**Results for films that contain chlorine: electron affinity and band gap**

This table records the electron affinity and band gap obtained for 15 films that contain chlorine. All values were calculated with HSE06@PBE in GPAW 26.7.0. All structures used here had been relaxed beforehand with PBEsol.

\begin{tabular}{lrrrr}
\hline
crystal & crystal structure & film & electron affinity (eV) & band gap (eV) \\
\hline
Ag2BrCl(11-20) & R-3m & 3.9 Å & 4.06 & 2.95 \\
SrCl2(111) & fluorite & 4.0 Å & 1.85 & 6.37 \\
Na5Br2Cl3(100) & C2/m & 4.5 Å & 1.66 & 5.76 \\
K2MgCl4(100) & I4/mmm & 4.9 Å & 1.47 & 6.04 \\
Ca2NCl(11-20) & R-3m & 10.9 Å & 1.44 & 2.21 \\
CaCl2(110) & fluorite & 9.4 Å & 1.38 & 5.89 \\
Na2HCl(11-20) & R-3m & 5.6 Å & 1.33 & 4.01 \\
KCl(110) & – & 9 Å, K at the surface & 1.19 & 5.69 \\
KClO4(001) & Pnma & 10.9 Å & 1.17 & 7.64 \\
K4NaCl5(001) & I4/m & 12.3 Å & 1.02 & 6.27 \\
Sr2CN2Cl2(100) & C2/m & 14.3 Å & 0.98 & 4.43 \\
CsRbCl2(110) & P4/mmm & 6.7 Å & 0.95 & 5.77 \\
BaHCl(100) & P4/nmm & 10.9 Å & 0.95 & 4.40 \\
RbCl(110) & CsCl type & 13.7 Å & 0.93 & 5.56 \\
CsCl(001) & rock salt & 10.4 Å & 0.89 & 5.92 \\
\hline
\end{tabular}

No clear relation between electron affinity and band gap was seen in this table. The largest band gap was found for KClO4(001), at 7.64 eV. The smallest band gap belonged to Ca2NCl(11-20), at 2.21 eV.